The table lists the densities of states near the Fermi level of 13 crystals that contain rhenium, calculated at the LDA level with GPAW. The crystal structures were relaxed beforehand with r2SCAN+D3(BJ). Unlike the other columns, the mean atomic mass is determined by the formula alone and not by the calculations.

```
crystal,structure,DOS within 0.2 eV of the Fermi level (states/eV per atom),mean atomic mass (u)
ReMoTe4,Cm,0.416,132
ReSnSe2S2,P3m1,0.444,88
ReMoSe4,Cm,0.456,100
ReWS4,Cm,0.466,83
ReMoSe2S2,P-6m2,0.471,84
ReWS4,P-6m2,0.587,83
ReWTe2Se2,P3m1,0.624,131
TaReTe2S2,P-6m2,0.704,114
Ta2ReSe4S2,P3m1,0.719,103
ReSeS,P-3m1,0.720,99
ReTeSe,P6_3mc,0.958,131
ReSeS,R3m,1.001,99
VReTe3S,P3m1,1.004,109
```

The highest density of states near the Fermi level in the table, 1.004 states/eV per atom, belongs to VReTe3S, and the lowest, 0.416 states/eV per atom, to ReMoTe4. A comparison of the density of states near the Fermi level with the mean atomic mass yields no discernible pattern across this set. Averaged over the 3 crystals that contain molybdenum, the density of states near the Fermi level is 0.448 states/eV per atom. The other crystals average 0.723 states/eV per atom.